For 14 crystals that contain palladium, the following table gives the transverse speed of sound and formation energy as calculated with LDA in the unnamed code. The mean atomic mass is included for reference and follows from the formula alone.

```
crystal                transverse speed of sound (km/s)  formation energy (eV/atom)  mean atomic mass (u)
PdPt3Te8 (R-3)                                      1.8                     -0.3084                   143
PdPt3Te5Se3 (R3)                                    1.8                     -0.2876                   131
Cu3Au4PdSn4 (C2/m)                                  1.7                     -0.1768                   130
Cr2Pd3Pt3 (Fmmm)                                    2.7                     -0.1218                   126
CePdSn (half-Heusler)                               2.0                     -0.7532                   122
PdPt3Se8 (R-3)                                      2.0                     -0.2718                   110
YPdSn (half-Heusler)                                2.0                     -0.9193                   105
Cr2Pd5Pt (I4/mmm)                                   2.8                     -0.0532                   104
LiPd7 (Fm-3m)                                       2.4                     -0.1685                    94
InNiCuPd (Pmmm)                                     2.6                     -0.2324                    86
PdAs2 (C2/c)                                        2.5                     -0.2895                    85
Pd2As3P (P1)                                        2.6                     -0.3306                    78
PdAsP (Cc)                                          2.9                     -0.3813                    71
Pd2AsP3 (P1)                                        3.1                     -0.4420                    63
```

The transverse speed of sound ranges from 1.7 km/s for Cu3Au4PdSn4 up to 3.1 km/s for Pd2AsP3. The transverse speed of sound and the mean atomic mass mostly pull in opposite directions here: a higher transverse speed of sound usually comes with a lower mean atomic mass. Not every crystal fits, though. Cr2Pd3Pt3 has a higher transverse speed of sound than LiPd7 (2.7 km/s against 2.4 km/s), yet a higher mean atomic mass (126 u against 94 u). Cr2Pd5Pt and PdAs2 also go against the trend: Cr2Pd5Pt has the higher transverse speed of sound (2.8 km/s against 2.5 km/s), yet its mean atomic mass of 104 u is higher than the 85 u of PdAs2. On average, the transverse speed of sound is 2.9 km/s for the 3 crystals that contain phosphorus and 2.2 km/s for the rest.